Calculated elastic constant C11 and formation energy for 9 crystals of space group P4mm. Method PET-MAD-S 1.6, program UPET 0.3.1.

\begin{tabular}{lrr}
\hline
crystal & C11 (GPa) & formation energy (eV/atom) \\
\hline
Zr3Nb3C2N4 & 375.5 & -1.3950 \\
Ta2NbRu4W & 340.5 & -0.1902 \\
AlPd2Ir2As & 231.0 & -0.3859 \\
MgZrInRu & 161.7 & -0.3670 \\
Ba2VBiN4 & 150.9 & -0.5776 \\
Ag3Au2Pd3 & 150.0 & -0.0726 \\
BaPd2GeP & 145.7 & -0.7781 \\
Na2Mg2CS & 120.0 & -0.3825 \\
Ca4SnBi & 53.4 & -0.7814 \\
\hline
\end{tabular}

Elastic constant C11 versus formation energy: no discernible pattern. Of all entries, Ag3Au2Pd3 has the highest formation energy and Zr3Nb3C2N4 the lowest (-0.0726 eV/atom and -1.3950 eV/atom).